### Crystals of space group P6_3/mmc: volume per atom and density

The volume per atom and density below are computed values. We got them with PBE in VASP 6.6.1, for 13 crystals of space group P6_3/mmc. One column doesn't come from the calculations: the mean atomic mass. You get that from the formula. Keep in mind that PBE tends to overestimate volumes a little. The densities are then a little too low.

```
crystal  volume per atom (Å³)  density (g/cm³)  mean atomic mass (u)
Cs                      117.0              1.9                 132.9
TiAl                     23.8              2.6                  37.4
Mg3TiN3                  13.8              2.8                  23.3
Si2Sn                    21.6              4.5                  58.3
GaAs                     23.6              5.1                  72.3
ZrV3                     17.2              5.9                  61.0
Nb3Si2O                  14.3              6.8                  58.5
InTe3                    30.2              6.8                 124.4
ZrSb3                    25.4              7.5                 114.1
ZnCu                     13.8              7.8                  64.5
LiTa3                    17.3             13.2                 137.4
Ta3Ag                    18.1             14.9                 162.7
RhIr2                    14.4             18.7                 162.5
```

The density runs from 1.9 g/cm³ for Cs up to 18.7 g/cm³ for RhIr2. Put the mean atomic mass next to the density. Mostly, when one goes up, so does the other.

But look at Cs and Nb3Si2O. Cs has the higher mean atomic mass, 132.9 u against 58.5 u. Yet its density is lower: 1.9 g/cm³ against 6.8 g/cm³. Cs has heavier atoms than Nb3Si2O. Still, Cs is the less dense one. That is because its atoms take up more room: 117.0 Å³ per atom against 14.3 Å³. The volume difference is the whole story here.